# Crystals of space group P1 that contain oxygen: effective electron mass, band gap and lattice parameter a

For 6 crystals of space group P1 that contain oxygen I calculated effective electron mass, band gap and lattice parameter a with PBE. The runs were done in GPAW 26.7.0, and the results are in the table.

```
crystal,electron mass (mₑ),band gap (eV),a (Å)
Y2TaNbO8,1.8,2.89,5.210
TiSiSnO6,1.3,3.46,5.279
SiGe2SnO8,0.5,2.94,5.096
SiGeSnO6,0.5,2.87,4.996
ScInSiGeO7,0.4,3.18,4.890
CdSiGeSnO7,0.3,2.12,4.821
```

In most cases, the crystal with the larger lattice parameter a also has the larger effective electron mass. The tendency breaks for TiSiSnO6 and Y2TaNbO8. Although the lattice parameter a of TiSiSnO6 (5.279 Å) is larger than that of Y2TaNbO8 (5.210 Å), the effective electron mass of TiSiSnO6 (1.3 mₑ) is smaller than that of Y2TaNbO8 (1.8 mₑ).